**Films with (11-20) faces that contain germanium, computed mean nearest-neighbour distance and work function**

Below are 11 films with (11-20) faces that contain germanium. For each, mean nearest-neighbour distance and work function were calculated with r2SCAN, using the unnamed code.

| crystal | crystal structure | film | mean nearest-neighbour distance (Å) | work function (eV) |
|---|---|---|---|---|
| SrAlGe(11-20) | P-6m2 | 8.6 Å | 2.761 | 3.760 |
| CaSiGe(11-20) | R3m | 11.8 Å | 2.605 | 3.099 |
| NbGe2(11-20) | P6_222 | 3.3 Å | 2.491 | 4.411 |
| Ti2Pt2SiGe(11-20) | R3m | 6.2 Å | 2.477 | 4.269 |
| VGe2(11-20) | P6_222 | 4.0 Å | 2.474 | 4.564 |
| W2SiGe(11-20) | P-6m2 | 4.7 Å | 2.469 | 4.567 |
| LaCo2Ge(11-20) | R-3m | 6.1 Å | 2.391 | 3.381 |
| Ge2Sn3C(11-20) | P3m1 | 6.2 Å | 2.375 | 4.571 |
| CuGeAsSe(11-20) | R3m | 5.9 Å | 2.374 | 5.293 |
| CoNi2PtSi6Ge2(11-20) | – | 8 Å, Pt at the surface | 2.344 | 4.835 |
| Si3GeSnC3(11-20) | P3m1 | 5.0 Å | 1.926 | 4.686 |

Crystals with a larger work function mostly have a smaller mean nearest-neighbour distance. NbGe2(11-20) does not follow this. Its work function is larger than that of LaCo2Ge(11-20), 4.411 eV against 3.381 eV. Yet its mean nearest-neighbour distance is larger: 2.491 Å against 2.391 Å. SrAlGe(11-20) has the largest mean nearest-neighbour distance in the table, 2.761 Å. The smallest mean nearest-neighbour distance belongs to Si3GeSnC3(11-20), with 1.926 Å.